The table below gives the formation energy and density for 8 crystals that contain tin. All numbers come from PBEsol calculations run in VASP.

| crystal | formation energy (eV/atom) | density (g/cm³) |
|---|---|---|
| BaTi2SnO6 (Imm2) | −2.80 | 5.836 |
| BaGa2SnO6 (R32) | −1.89 | 6.909 |
| ZnSnO2 (I-42d) | −1.14 | 5.920 |
| CaSn2Pb (P4/mmm) | −0.43 | 7.498 |
| MnIn2SnTe4 (I-42m) | −0.11 | 6.515 |
| Au2Sn (P6_3/mmc) | −0.02 | 14.396 |
| NiCu3Ag2Sn2 (Pm) | −0.01 | 9.680 |
| ZrFe2Sn2 (I4/mmm) | 0.01 | 8.063 |

The table spans values of the formation energy from −2.80 eV/atom to 0.01 eV/atom. The top value is found for ZrFe2Sn2. The bottom value is found for BaTi2SnO6. When the formation energy is higher, the density is usually higher too. One exception can be seen when ZrFe2Sn2 is compared with Au2Sn. ZrFe2Sn2 has the higher formation energy, 0.01 eV/atom against −0.02 eV/atom. But its density is lower, 8.063 g/cm³ against 14.396 g/cm³. The mean formation energy differs between two groups. It is −1.94 eV/atom for the 3 crystals that contain oxygen. It is −0.11 eV/atom for the others.